## Maximum zone-centre phonon frequency without LO shift and mean nearest-neighbour distance of crystals that contain phosphorus

The following table gives calculated values of maximum zone-centre phonon frequency without LO shift and mean nearest-neighbour distance for 11 crystals that contain phosphorus. All values were obtained with PBEsol in the unnamed code.

| crystal | structure | max. phonon at Γ, no LO shift (cm⁻¹) | mean nearest-neighbour distance (Å) |
|---|---|---|---|
| InP | P4_2/mnm | 341.96 | 2.53 |
| GaIn2AsP2 | Cm | 348.52 | 2.44 |
| GaIn3P4 | P3m1 | 356.11 | 2.47 |
| Ga2AsP | Cm | 362.50 | 2.38 |
| GaP | wurtzite | 366.26 | 2.35 |
| AlIn3P4 | P-43m | 393.46 | 2.44 |
| AlIn2P3 | Imm2 | 418.28 | 2.42 |
| AlP | zinc blende | 434.08 | 2.37 |
| AlP | P6_3/mmc | 458.99 | 2.35 |
| CuSiP2 | I-42d | 459.37 | 2.24 |
| ZnSiP2 | I-42d | 482.71 | 2.28 |

- Of the crystals listed, ZnSiP2 has the highest maximum zone-centre phonon frequency without LO shift, at 482.71 cm⁻¹, and InP the lowest maximum zone-centre phonon frequency without LO shift, at 341.96 cm⁻¹.
- The maximum zone-centre phonon frequency without LO shift and the mean nearest-neighbour distance move in opposite directions in most cases, though not in every pair of crystals.
- One departure concerns AlIn3P4 and Ga2AsP. With a maximum zone-centre phonon frequency without LO shift of 393.46 cm⁻¹, AlIn3P4 exceeds Ga2AsP (362.50 cm⁻¹), while its mean nearest-neighbour distance, at 2.44 Å, is larger than that of Ga2AsP, at 2.38 Å.
- Another such case is that of AlIn2P3 and GaP. The maximum zone-centre phonon frequency without LO shift of AlIn2P3, 418.28 cm⁻¹, is higher than that of GaP, 366.26 cm⁻¹, whereas the mean nearest-neighbour distance of AlIn2P3 (2.42 Å) is larger than that of GaP (2.35 Å).
- Separating out the 4 crystals that contain gallium gives a mean maximum zone-centre phonon frequency without LO shift of 358.35 cm⁻¹ for this group and 426.98 cm⁻¹ for the others.